For 12 crystals that contain zirconium, the density, effective electron mass and volume per atom were calculated with AM05 in VASP. The values are collected in the following table.

\begin{tabular}{lrrrr}
\hline
crystal & structure & density (g/cm³) & electron mass (mₑ) & volume per atom (Å³) \\
\hline
Zr4PdPt3Ge4 & P-43m & 9.778 & 0.93 & 19.063 \\
BaSrZr2O6 & I-42m & 5.877 & 0.69 & 14.223 \\
BaZr2PbO6 & Pmm2 & 7.079 & 0.69 & 14.613 \\
CaZrO3 & P4mm & 4.216 & 0.66 & 14.123 \\
SrZrAl2O6 & P4/mmm & 5.456 & 0.60 & 10.008 \\
BaZrAl2O6 & P4/mmm & 6.040 & 0.60 & 10.407 \\
BaSrZr2O6 & Pmm2 & 5.782 & 0.57 & 14.457 \\
ZrSn3S8 & R-3m & 4.143 & 0.46 & 23.511 \\
LiZr2BiO6 & P4/mmm & 6.000 & 0.45 & 13.682 \\
LiZr2SbO6 & P4/mmm & 4.978 & 0.45 & 13.583 \\
LiZr2AsO6 & P4/mmm & 4.467 & 0.42 & 13.393 \\
Mg2ZrTiO6 & P4/mmm & 3.831 & 0.28 & 12.295 \\
\hline
\end{tabular}

Of all entries, Zr4PdPt3Ge4 shows the largest effective electron mass and Mg2ZrTiO6 the smallest, with values of 0.93 mₑ and 0.28 mₑ. For most pairs of crystals, the one with the larger effective electron mass also has the higher density.

One counterexample is CaZrO3, whose effective electron mass of 0.66 mₑ is larger than that of LiZr2BiO6 (0.45 mₑ). Its density of 4.216 g/cm³ is nevertheless lower than the 6.000 g/cm³ found for LiZr2BiO6. A mean effective electron mass of 0.44 mₑ is found for the 3 crystals that contain lithium, compared with 0.61 mₑ for the rest.